Fermi velocity, Drude plasma energy, density of states near the Fermi level and density for a set of crystals of space group Fd-3m

This table gathers calculated values of Fermi velocity, Drude plasma energy, density of states near the Fermi level and density for 6 crystals of space group Fd-3m. The calculations used PBEsol and were run in the unnamed code.

```
crystal	mean Fermi velocity (×10⁵ m/s)	Drude plasma energy (eV)	DOS within 0.2 eV of the Fermi level (states/eV per atom)	density (g/cm³)
NaIn	7.5	3.7	0.2	4.683
LiZn	10.2	7.9	0.3	4.318
NaAu	7.5	5.3	0.3	9.440
LiCd	10.4	7.4	0.3	5.502
ZnCd	15.3	11.0	0.4	8.179
ScZn	2.0	3.3	1.5	5.108
```

ZnCd shows the highest Drude plasma energy in the table, at 11.0 eV, while ScZn shows the lowest, at 3.3 eV. Crystals with a higher Drude plasma energy tend to have a higher Fermi velocity as well. Compare LiZn and LiCd: the Drude plasma energy is higher for LiZn (7.9 eV against 7.4 eV), while the Fermi velocity of LiZn is lower (10.2 ×10⁵ m/s against 10.4 ×10⁵ m/s).